Computed volume per atom, formation energy and band gap of crystals of 5 elements

The following 9 crystals of 5 elements were calculated with PBEsol in the unnamed code, and the table reports their volume per atom, formation energy and band gap.

| crystal | volume per atom (Å³) | formation energy (eV/atom) | band gap (eV) |
|---|---|---|---|
| AlGaIn2Sb2As2 (Fmm2) | 28.393 | −0.15 | 0.0 |
| Zn2CdHgSeS3 (Pm) | 22.759 | −0.55 | 0.4 |
| Al3InSbAs2P (Amm2) | 19.825 | −0.13 | 0.0 |
| LiTaP3HO10 (C2) | 13.950 | −2.01 | 0.3 |
| MgZr2In2CdNi4 (Amm2) | 16.531 | −0.28 | 0.0 |
| BaSrHfTiO6 (P4/nmm) | 13.182 | −3.30 | 1.9 |
| Zn3Ga3SbAs2S3 (Cm) | 21.980 | −0.47 | 0.5 |
| Rb2Ag2SiGeO6 (C2) | 16.409 | −1.55 | 1.4 |
| Al3GaIn2As3P3 (Cm) | 23.142 | −0.37 | 1.3 |

The volume per atom is largest for AlGaIn2Sb2As2 and smallest for BaSrHfTiO6, with values of 28.393 Å³ and 13.182 Å³ respectively. The formation energies and volumes per atom broadly follow each other: where the formation energy is higher, the volume per atom is mostly larger too. Al3InSbAs2P and Al3GaIn2As3P3 run counter to this tendency. Al3InSbAs2P has the higher formation energy of the two, −0.13 eV/atom against −0.37 eV/atom, but a smaller volume per atom, 19.825 Å³ against 23.142 Å³. The 3 crystals that contain oxygen have a mean volume per atom of 14.514 Å³, compared with 22.105 Å³ for the others.